This table covers 13 crystals of space group P-62m that contain germanium and gives lattice parameter a and density for each. The values come from r2SCAN calculations run in the unnamed plane-wave code.

```json
[
  {"crystal": "Pt2Ge", "a (Å)": 6.72, "density (g/cm³)": 16.55},
  {"crystal": "W6Si2Ge", "a (Å)": 7.01, "density (g/cm³)": 15.30},
  {"crystal": "TiTaGe", "a (Å)": 6.86, "density (g/cm³)": 10.26},
  {"crystal": "Zr6GeBi2", "a (Å)": 7.68, "density (g/cm³)": 8.44},
  {"crystal": "TiRuGe", "a (Å)": 6.56, "density (g/cm³)": 8.22},
  {"crystal": "Ti3Mo3SiGe2", "a (Å)": 6.99, "density (g/cm³)": 7.24},
  {"crystal": "TiNiGe", "a (Å)": 6.21, "density (g/cm³)": 7.24},
  {"crystal": "YAgGe", "a (Å)": 7.14, "density (g/cm³)": 7.22},
  {"crystal": "TiNbGe", "a (Å)": 6.89, "density (g/cm³)": 7.18},
  {"crystal": "ScAgGe", "a (Å)": 6.88, "density (g/cm³)": 6.79},
  {"crystal": "Ti3Ni3SiGe2", "a (Å)": 6.17, "density (g/cm³)": 6.78},
  {"crystal": "TiVGe", "a (Å)": 6.84, "density (g/cm³)": 6.27},
  {"crystal": "Zr3Ti3SiGe2", "a (Å)": 7.04, "density (g/cm³)": 6.07}
]
```

In this table the lattice parameter a neither rises nor falls with the density in any clear way. Going down a group gives TiVGe 6.84 Å, TiNbGe 6.89 Å, TiTaGe 6.86 Å. The lattice parameter a does not keep to one direction.